Computed formation energy, bulk modulus and elastic constant C13 for crystals of space group P3m1

For 9 crystals of space group P3m1, the table gives the formation energy, bulk modulus and elastic constant C13, all calculated in MACE 0.3.16 at the MACE-MPA-0 level.

| crystal | formation energy (eV/atom) | bulk modulus (GPa) | C13 (GPa) |
|---|---|---|---|
| SiSn3Pb2 | 0.2020 | 36.06 | 26.83 |
| InAuSb2 | -0.0001 | 45.02 | 32.27 |
| MgHg3S4 | -0.4511 | 48.56 | 33.00 |
| Ge7C | 0.3082 | 65.69 | 34.67 |
| Rb2KTa3O9 | -2.7494 | 102.94 | 34.89 |
| InNiAuSn | -0.2079 | 83.14 | 57.84 |
| Co5CuAg6 | 0.2841 | 114.50 | 62.31 |
| Co3Ru2W | 0.1746 | 243.81 | 152.42 |
| Hf5NbC3N3 | -1.3730 | 268.76 | 155.21 |

On the whole, a higher elastic constant C13 goes along with a higher bulk modulus in this table. Compare InNiAuSn with Rb2KTa3O9. Although the elastic constant C13 of InNiAuSn is higher (57.84 GPa against 34.89 GPa), its bulk modulus is lower, at 83.14 GPa against 102.94 GPa. Among these, Hf5NbC3N3 has the highest bulk modulus (268.76 GPa) and SiSn3Pb2 has the lowest bulk modulus (36.06 GPa).

These calculations don't settle whether all of the crystals can be made, and some have so far appeared only on paper.